## The minimum optical phonon frequency and bulk modulus of crystals of space group Amm2

Collected here are the minimum optical phonon frequency and bulk modulus of 11 crystals of space group Amm2, as obtained from PBE calculations in VASP 6.6.1.

```
crystal,min. optical phonon at Γ (cm⁻¹),bulk modulus (GPa)
TaW2CN2,176.4,365.3
TaNbN2,167.3,330.7
Ta2NbCN2,163.2,292.3
TiTaGe2,91.1,143.9
Al4SbAsP2,58.9,67.9
AlGa3SbP3,56.7,65.0
Ga4SbAsP2,50.2,61.7
NbInPb2O6,47.4,75.4
Ba2InBi,41.2,25.0
In4SbAsP2,33.9,49.1
Ag4SeS,31.2,24.5
```

Where the bulk modulus is higher, the minimum optical phonon frequency is mostly higher too. Against this trend, NbInPb2O6 has a higher bulk modulus than AlGa3SbP3 (75.4 GPa and 65.0 GPa), but a minimum optical phonon frequency that is lower, 47.4 cm⁻¹ as opposed to 56.7 cm⁻¹. Averaged over the 3 crystals that contain nitrogen, the bulk modulus is 329.4 GPa. For the remaining crystals the mean is 64.1 GPa. Some of these crystals exist only on paper, and calculations like these do not show which of them can be made.